Using Quantum ESPRESSO at the LDA level, we calculated the mean nearest-neighbour distance and density of 8 crystals that contain nickel. The results are tabulated below. The mean atomic mass is derived from the formula alone and is included for reference.

| crystal | structure | mean nearest-neighbour distance (Å) | mean atomic mass (u) | density (g/cm³) |
|---|---|---|---|---|
| TaAl2Ni | I-4m2 | 2.65 | 73 | 8.720 |
| Ni4B3 | C2/c | 1.95 | 38 | 7.858 |
| Ni3Pb | Cu3Au type | 2.62 | 96 | 12.506 |
| InNi3 | I4/mmm | 2.54 | 73 | 10.057 |
| Al2NiRu | P4mm | 2.50 | 53 | 7.272 |
| Ni4SiGe3 | P2_1/m | 2.29 | 60 | 8.025 |
| Mn3NiN | Pm-3m | 1.96 | 48 | 8.300 |
| TiNiRuSi2 | I-4m2 | 2.38 | 53 | 6.546 |

Ni3Pb tops the table for density with 12.506 g/cm³, while TiNiRuSi2 comes last with 6.546 g/cm³. There is a broad tendency for a higher mean atomic mass to go with a higher density. Compare TiNiRuSi2 with Ni4B3: the former has the higher mean atomic mass, at 53 u against 38 u, but its density of 6.546 g/cm³ is lower than the 7.858 g/cm³ of Ni4B3. Although the atoms of TiNiRuSi2 are heavier than those of Ni4B3, TiNiRuSi2 has the lower density, because its volume per atom of 13.383 Å³ exceeds the 8.067 Å³ of Ni4B3.